**Density of states near the Fermi level, mean nearest-neighbour distance and density of crystals of space group R-3m**

For 9 crystals of space group R-3m, the density of states near the Fermi level, mean nearest-neighbour distance and density were calculated with PBE using CP2K. The values are given below. No calculation is needed for the mean atomic mass, which is fixed by the formula of each crystal.

| crystal | DOS within 0.2 eV of the Fermi level (states/eV per atom) | mean atomic mass (u) | mean nearest-neighbour distance (Å) | density (g/cm³) |
|---|---|---|---|---|
| Ta2SiC | 0.64 | 100 | 2.3210 | 11.875 |
| CaGa2Sb2 | 0.08 | 85 | 2.7490 | 4.812 |
| MgCd3 | 0.36 | 90 | 3.0676 | 6.608 |
| LiAu4 | 0.28 | 159 | 2.7879 | 15.446 |
| AlGa | 0.41 | 48 | 2.8551 | 4.574 |
| ScTaC2 | 0.14 | 62 | 2.2433 | 8.903 |
| Li4Mg2SnPb | 0.24 | 50 | 2.9228 | 4.244 |
| ScAlBi2 | 0.56 | 122 | 3.0034 | 7.381 |
| CoPtO2 | 0.20 | 72 | 1.9425 | 11.219 |

Of all entries, LiAu4 has the highest density, at 15.446 g/cm³, while Li4Mg2SnPb has the lowest density, at 4.244 g/cm³. A higher mean atomic mass mostly goes together with a higher density in this table. A counterexample is given by CaGa2Sb2 and ScTaC2. Although CaGa2Sb2 has the higher mean atomic mass (85 u against 62 u), a lower density is obtained for it (4.812 g/cm³ against 8.903 g/cm³). CaGa2Sb2 is the less dense of the two even though its atoms are heavier. This is explained by the room they take up: the volume per atom is 29.199 Å³ for CaGa2Sb2 against 11.654 Å³ for ScTaC2. Since density is mean atomic mass divided by volume per atom, the larger volume more than offsets the heavier atoms.